Calculations with r2SCAN in VASP gave the basal-plane product of resistivity and mean free path and Drude plasma energy shown below for 6 crystals of space group P4/mmm. Structures: relaxed in advance with PBEsol, not with the method used for these values. Mean atomic mass is derived from the formula, not from the calculations.

```
crystal	basal-plane product of resistivity and mean free path (×10⁻¹⁶ Ω m²)	mean atomic mass (u)	Drude plasma energy (eV)
TiTaCN	7.1	63.71	7.806
AlIn	6.2	70.90	12.164
ZrTaCN	7.8	74.55	7.902
RhRu	3.8	101.99	9.804
AuPd	8.4	151.69	6.726
PtIr	4.2	193.65	8.819
```

As a rule, the basal-plane product of resistivity and mean free path is smaller for the crystals whose Drude plasma energy is higher. AlIn departs from the tendency relative to RhRu: a higher Drude plasma energy (12.164 eV against 9.804 eV) with a larger basal-plane product of resistivity and mean free path (6.2 ×10⁻¹⁶ Ω m² against 3.8 ×10⁻¹⁶ Ω m²). The Drude plasma energy ranges from 6.726 eV for AuPd to 12.164 eV for AlIn.